## Table of surface energy and work function for films that contain silicon

The table below gives the surface energy and work function of 19 films that contain silicon. I calculated all values with PBE in Quantum ESPRESSO 7.5.

| crystal | crystal structure | film | surface energy (J/m²) | work function (eV) |
|---|---|---|---|---|
| PtSi(100) | Pnma | 5.7 Å | 1.44 | 5.1 |
| PdPtSi2(100) | Pmn2_1 | 3.5 Å | 1.14 | 4.9 |
| PtIrSi2(010) | P2_1/m | 8.9 Å | 1.88 | 4.8 |
| NiRuSiGe(001) | P2_1 | 4.8 Å | 1.51 | 4.8 |
| WMoSi4(110) | Cmme | 7.9 Å | 2.44 | 4.8 |
| TaIrSi2(100) | Pmn2_1 | 8.3 Å | 1.30 | 4.7 |
| CoNiSi2(100) | Pmn2_1 | 9.5 Å | 1.98 | 4.7 |
| VCoNiSi6(100) | I4mm | 7.2 Å | 1.42 | 4.6 |
| TiNbSi4(010) | Amm2 | 5.3 Å | 1.93 | 4.5 |
| Fe2SiGe(100) | P2_1 | 13.7 Å | 1.55 | 4.4 |
| Ta2WMoSi8(010) | Cmm2 | 12.0 Å | 2.10 | 4.3 |
| TiPtSi(001) | Pnma | 7.4 Å | 2.22 | 4.2 |
| TiNbSi2Ge2(100) | C2 | 6.4 Å | 1.67 | 4.2 |
| YAlSi(110) | Cmcm | 11.2 Å | 1.40 | 4.0 |
| LaRuSi3(100) | I4mm | 6.4 Å | 1.27 | 4.0 |
| TiSiGe(001) | C2/c | 4.4 Å | 1.53 | 3.9 |
| Y2AlSi2(100) | Immm | 10.2 Å | 1.40 | 3.6 |
| Zr3Si2(100) | P4/mbm | 10.7 Å | 2.24 | 3.5 |
| ZrSi(010) | Pnma | 9.5 Å | 1.79 | 3.5 |

The surface energy is highest for WMoSi4(110) and lowest for PdPtSi2(100), with values of 2.44 J/m² and 1.14 J/m². Sorting the crystals by work function does not bring their surface energies into any recognizable pattern.